# Density of states near the Fermi level and work function of films that contain ruthenium

The table below contains 6 films that contain ruthenium. For each of them it gives the density of states near the Fermi level and work function, which were calculated with BLYP using SIESTA 5.4.2. The geometries were not relaxed with the method used for the values here, but with PBE.

```json
[
  {"crystal": "Zr3Ru2WSi3(010)", "crystal structure": "Amm2", "film": "5.9 Å", "DOS within 0.2 eV of the Fermi level (states/eV per atom)": 0.94, "work function (eV)": 3.225},
  {"crystal": "GaRu3(0001)", "crystal structure": "P6_3/mmc", "film": "6.5 Å", "DOS within 0.2 eV of the Fermi level (states/eV per atom)": 1.27, "work function (eV)": 4.273},
  {"crystal": "FeCo2Ni2Ru(001)", "crystal structure": "–", "film": "12 Å, Ru at the surface", "DOS within 0.2 eV of the Fermi level (states/eV per atom)": 1.28, "work function (eV)": 4.697},
  {"crystal": "NiRu(101)", "crystal structure": "P4/mmm", "film": "4.2 Å", "DOS within 0.2 eV of the Fermi level (states/eV per atom)": 1.43, "work function (eV)": 4.526},
  {"crystal": "Ni2PtRu(100)", "crystal structure": "–", "film": "9 Å, Ru at the surface", "DOS within 0.2 eV of the Fermi level (states/eV per atom)": 1.70, "work function (eV)": 4.561},
  {"crystal": "PtRu2(010)", "crystal structure": "Immm", "film": "3.8 Å", "DOS within 0.2 eV of the Fermi level (states/eV per atom)": 1.82, "work function (eV)": 4.654}
]
```

The density of states near the Fermi level ranges from 0.94 states/eV per atom for Zr3Ru2WSi3(010) to 1.82 states/eV per atom for PtRu2(010). There is a tendency, with some exceptions, for the density of states near the Fermi level to be higher in crystals where the work function is larger. Compare FeCo2Ni2Ru(001) with Ni2PtRu(100). Although FeCo2Ni2Ru(001) has the larger work function (4.697 eV, against 4.561 eV for Ni2PtRu(100)), its density of states near the Fermi level of 1.28 states/eV per atom is lower than the 1.70 states/eV per atom of Ni2PtRu(100). FeCo2Ni2Ru(001) and PtRu2(010) are a useful pair to compare. Their work function is nearly equal, 4.697 eV and 4.654 eV, while the density of states near the Fermi level differs clearly, 1.28 states/eV per atom and 1.82 states/eV per atom.